### Calculated volume per atom, formation energy and band gap on the k-point mesh of crystals that contain iron

The table holds calculated volume per atom, formation energy and band gap on the k-point mesh of 8 crystals that contain iron. Method: PBE+U. Program: VASP. A gap below 0.1 eV counts as zero.

| crystal | structure | volume per atom (Å³) | formation energy (eV/atom) | gap on the k-point mesh (eV) |
|---|---|---|---|---|
| TaFeO4 | I4_1md | 11.4 | -2.66 | 2.30 |
| PrMn4Fe3O12 | Im-3 | 10.7 | -2.01 | 0.00 |
| Fe2CoMo3O12 | Cmm2 | 11.2 | -1.85 | 1.38 |
| FeGe2Pb2O7 | P-42_1m | 16.3 | -1.85 | 1.68 |
| Cs2Fe2As2O7 | Imm2 | 21.4 | -1.83 | 2.79 |
| VFe2As3O12 | Cmm2 | 10.2 | -1.77 | 0.20 |
| Li2Fe2O3 | P4_32_12 | 11.1 | -1.72 | 1.63 |
| Cr2Fe2NiO8 | Cmce | 11.2 | -1.69 | 1.04 |

The volume per atom is largest for Cs2Fe2As2O7 (21.4 Å³) and smallest for VFe2As3O12 (10.2 Å³). Where the band gap on the k-point mesh is larger, the volume per atom is mostly larger too. Compare Li2Fe2O3 and Cr2Fe2NiO8. For Li2Fe2O3, the band gap on the k-point mesh is 1.63 eV, for Cr2Fe2NiO8 it is 1.04 eV. So the band gap on the k-point mesh of Li2Fe2O3 is larger. But the volume per atom of Li2Fe2O3, 11.1 Å³, is smaller than that of Cr2Fe2NiO8, 11.2 Å³. The calculations say nothing about whether each crystal can be made. Some of them exist only on paper.